We look at 8 crystals that contain boron. Their degree of spin polarisation near the Fermi level and maximum atomic spin moment were calculated with r2SCAN. The code was VASP 6.6.1. The atomic positions and cells were first relaxed with PBEsol. Unlike the other columns, the mean atomic mass is not computed. The formula gives it.

<table>
<tr><th>crystal</th><th>structure</th><th>degree of spin polarisation (%)</th><th>max. spin moment of an atom (μB)</th><th>mean atomic mass (u)</th></tr>
<tr><td>CeIr3B</td><td>Pm-3m</td><td>74</td><td>0.4</td><td>145.5</td></tr>
<tr><td>CeGa3B3</td><td>R3m</td><td>79</td><td>1.2</td><td>54.5</td></tr>
<tr><td>CoNiB</td><td>Ima2</td><td>49</td><td>1.3</td><td>42.8</td></tr>
<tr><td>FeB</td><td>I4_1/amd</td><td>47</td><td>1.7</td><td>33.3</td></tr>
<tr><td>MnMoB2</td><td>I-4m2</td><td>21</td><td>2.2</td><td>43.1</td></tr>
<tr><td>MnFeMo4B4</td><td>P4/m</td><td>8</td><td>2.5</td><td>53.8</td></tr>
<tr><td>Mn2GaB</td><td>Pmn2_1</td><td>33</td><td>2.7</td><td>47.6</td></tr>
<tr><td>GdCoAgB2</td><td>I-4m2</td><td>24</td><td>6.8</td><td>69.1</td></tr>
</table>

Crystals with a higher degree of spin polarisation near the Fermi level mostly have a smaller maximum atomic spin moment. The tendency does not hold for Mn2GaB and MnMoB2. The degree of spin polarisation near the Fermi level is 33 % for Mn2GaB and 21 % for MnMoB2. The maximum atomic spin moment is 2.7 μB for Mn2GaB and 2.2 μB for MnMoB2, so larger for Mn2GaB. 3 crystals here contain manganese. Their mean degree of spin polarisation near the Fermi level is 21 %. For the others, it is 55 %.